# Calculated longitudinal speed of sound, density and Poisson's ratio in crystals of space group C2 that contain sulfur

Here 11 crystals of space group C2 that contain sulfur are listed with longitudinal speed of sound, density and Poisson's ratio. These values were calculated in SevenNet with SevenNet-l3i5.

| crystal | longitudinal speed of sound (km/s) | density (g/cm³) | Poisson's ratio |
|---|---|---|---|
| Sc4Se2SO3 | 5.7 | 4.1 | 0.3704 |
| In2Cu2SeS3 | 4.3 | 4.9 | 0.3521 |
| Ga2CuAgTe2S2 | 3.8 | 5.2 | 0.3507 |
| Sn4Se7S | 2.1 | 4.3 | 0.3075 |
| Cs2AlGaS4 | 2.5 | 3.1 | 0.2985 |
| VSn3Se2S6 | 3.6 | 4.3 | 0.2864 |
| HfSn3Se2S6 | 3.4 | 4.9 | 0.2680 |
| Si2Te3S | 2.7 | 4.0 | 0.2299 |
| Si2TeS3 | 3.8 | 2.9 | 0.2279 |
| Si4Se7S | 3.2 | 3.6 | 0.2056 |
| SiGe3S8 | 3.6 | 2.9 | 0.1877 |

- The Poisson's ratio is highest for Sc4Se2SO3 (0.3704). It is lowest for SiGe3S8 (0.1877).
- A higher Poisson's ratio mostly goes with a higher density. This is a tendency, not a strict rule.
- One exception is Sc4Se2SO3. Its Poisson's ratio of 0.3704 exceeds the 0.2680 of HfSn3Se2S6. Its density, 4.1 g/cm³, is nevertheless lower than the 4.9 g/cm³ of HfSn3Se2S6.
- Compare Si2Te3S and Si2TeS3. Their Poisson's ratio is almost equal: 0.2299 and 0.2279. Their density is not: 4.0 g/cm³ and 2.9 g/cm³.
- The mean Poisson's ratio is 0.2128 for crystals that contain silicon. There are 4 of them. The remaining crystals average 0.3191.

Whether these crystals can all be made is not shown by such calculations. Some are purely hypothetical.